### Calculated minimum direct gap, electron affinity and ionisation energy of films with (100) faces

For 16 films with (100) faces, the minimum direct gap, electron affinity and ionisation energy were calculated with LDA using VASP 6.6.1, and the results are given below. Before these calculations, all structures had been relaxed with PBE.

```
crystal        crystal structure    film  minimum direct gap (eV)  electron affinity (eV)  ionisation energy (eV)
TiO2(100)               P4_2/mnm   7.0 Å                      2.0                    6.13                    8.08
TiWO5(100)                Pmn2_1   9.5 Å                      1.4                    5.87                    6.91
InHO2(100)                Pmn2_1  11.7 Å                      1.4                    5.32                    6.70
AlIn2As3(100)              I-4m2   6.4 Å                      0.8                    4.88                    5.21
Si3GeC2(100)                  C2  10.2 Å                      0.2                    4.84                    5.05
ZrHfO4(100)                 Cmmm  10.3 Å                      2.5                    4.84                    7.29
Si2GeC(100)               Pmn2_1   6.9 Å                      0.7                    4.69                    5.04
CO2(100)                P4_12_12   4.1 Å                      4.7                    3.71                    8.36
AlB2N3(100)                 Imm2   8.2 Å                      2.6                    3.61                    5.96
LiGeBO4(100)                 I-4   4.6 Å                      3.7                    3.54                    7.25
HfO2(100)                 Pca2_1  10.5 Å                      3.9                    3.49                    7.40
LiLaTiO4(100)             P4/nmm   9.4 Å                      2.2                    3.17                    5.33
Al2O3(100)                  C2/m  11.6 Å                      4.3                    3.11                    7.28
SiO2(100)               P4_32_12   7.6 Å                      5.4                    2.97                    8.35
ZrO2(100)               P4_2/nmc   5.4 Å                      2.6                    2.73                    5.32
Na4ZrCO6(100)                 C2   9.3 Å                      3.1                    1.76                    4.68
```

Where the minimum direct gap is larger, the electron affinity is mostly smaller. CO2(100) and ZrO2(100) go against this tendency. The minimum direct gap of CO2(100) is larger (4.7 eV against 2.6 eV), yet its electron affinity is larger: 3.71 eV against 2.73 eV. TiO2(100) compared with Si3GeC2(100) gives a second exception. Its minimum direct gap is larger (2.0 eV against 0.2 eV), and its electron affinity is nevertheless larger (6.13 eV against 4.84 eV). Splitting the table gives a mean minimum direct gap of 3.1 eV for the 12 crystals that contain oxygen and 1.1 eV for all others. The largest minimum direct gap in the table belongs to SiO2(100), at 5.4 eV, and the smallest to Si3GeC2(100), at 0.2 eV.